All the values in the table below come from calculations, not measurements: MACE-MPA-0 in MACE was used to work out the surface energy and mean nearest-neighbour distance of 12 films that contain nickel.

```
crystal	crystal structure	film	surface energy (J/m²)	mean nearest-neighbour distance (Å)
NiGe(100)	Pnma	8.0 Å	1.572	2.3846
Ti2NiPtSi2(010)	P2_1/m	3.7 Å	2.134	2.4261
Ni3S2(10-11)	R32	12.0 Å	0.737	2.2199
Zr2NiPt(010)	P2_1/m	4.2 Å	1.679	2.5403
NiCuAgSn(100)	Pmn2_1	4.5 Å	0.781	2.6063
BaNi2P2(101)	I4/mmm	11.3 Å	0.852	2.4197
InNi3(0001)	P6_3/mmc	6.2 Å	1.461	2.5393
Fe3CoNiPd(010)	Amm2	5.6 Å	1.994	2.4971
NiCuTeSe(11-20)	R3m	7.3 Å	0.097	2.4104
Co2Ni2Cu(001)	Immm	18.6 Å	2.745	2.4650
FeNiB2(010)	Pmn2_1	5.1 Å	2.353	1.9001
Co2Ni2Pt(11-20)	R3m	6.4 Å	2.234	2.4195
```

For these crystals, the surface energy and the mean nearest-neighbour distance do not appear to be related in any clear way.